**Calculated density, mean nearest-neighbour distance and formation energy of crystals of space group P3m1**

For 9 crystals of space group P3m1, the density, mean nearest-neighbour distance and formation energy were calculated with PET-OMat-S. The program used was UPET. The table below shows the results. The mean atomic mass follows from the chemical formula alone, so it is not a calculated result.

```
crystal,density (g/cm³),mean atomic mass (u),mean nearest-neighbour distance (Å),formation energy (eV/atom)
MnZn5Te6,5.3,96,2.69,-0.4106
CoRh,10.6,81,2.52,0.0595
AlIn2SbP2,4.5,73,2.53,-0.2104
CdSiTeC,5.1,70,2.13,0.6278
Co10NiAg,9.1,63,2.46,0.0955
SiGe3,4.5,61,2.45,0.0230
GaIn5N6,6.5,61,2.13,-0.0210
MgZn2HgS4,4.5,60,2.40,-0.7677
NbCrMo4N6,8.5,51,2.15,-0.5607
```

CdSiTeC and NbCrMo4N6 have nearly the same mean nearest-neighbour distance (2.13 Å and 2.15 Å), but clearly different mean atomic masses (70 u and 51 u). In general, the mean atomic mass is higher where the mean nearest-neighbour distance is larger, although there are exceptions. Compare SiGe3 and CdSiTeC. SiGe3 has the larger mean nearest-neighbour distance, 2.45 Å against 2.13 Å. Its mean atomic mass, however, is lower: 61 u against 70 u.